Results on Poisson's ratio, volume per atom and elastic constant C12 for crystals that contain mercury

The table below lists the Poisson's ratio, volume per atom and elastic constant C12 of 15 crystals that contain mercury, as calculated with PBEsol in VASP.

| crystal | Poisson's ratio | volume per atom (Å³) | C12 (GPa) |
|---|---|---|---|
| ZrHgS3 (R-3c) | 0.362 | 22.2 | 84.75 |
| Mg6HgO7 (I4/mmm) | 0.275 | 10.4 | 84.64 |
| LaTlHg2 (Heusler) | 0.390 | 25.6 | 56.57 |
| LaHg2 (P6/mmm) | 0.297 | 25.1 | 54.11 |
| Cd3Hg3SeS5 (P3m1) | 0.376 | 25.7 | 51.47 |
| Hg2SeS (P6_3mc) | 0.378 | 27.2 | 47.83 |
| SrHg2 (P6/mmm) | 0.312 | 27.8 | 47.69 |
| MgHg3Se2S2 (R3m) | 0.373 | 26.5 | 43.99 |
| MgHgSe2 (P6_3mc) | 0.369 | 27.6 | 43.43 |
| Hg5Se2S3 (I-4m2) | 0.383 | 26.9 | 37.87 |
| Mg2HgSe2S (I-4m2) | 0.366 | 25.8 | 35.10 |
| Cd2HgTe3 (P3m1) | 0.352 | 34.4 | 32.78 |
| Cd2HgSe3 (I-4m2) | 0.369 | 28.5 | 32.77 |
| CsHgBr3 (cubic perovskite) | 0.342 | 34.1 | 18.98 |
| Sr2Hg (I4/mmm) | 0.234 | 37.0 | 12.38 |

The values of elastic constant C12 are bounded by those of ZrHgS3 and Sr2Hg, at 84.75 GPa and 12.38 GPa respectively. Crystals with a higher elastic constant C12 tend to have a smaller volume per atom, although the relation is not strict. One departure from the trend concerns SrHg2 and Mg2HgSe2S. With an elastic constant C12 of 47.69 GPa, SrHg2 lies above Mg2HgSe2S at 35.10 GPa, but its volume per atom, 27.8 Å³, is larger than that of Mg2HgSe2S, 25.8 Å³. ZrHgS3 and Mg6HgO7 show that a similar elastic constant C12 need not imply a similar volume per atom: their elastic constants C12 are 84.75 GPa and 84.64 GPa, their volumes per atom 22.2 Å³ and 10.4 Å³.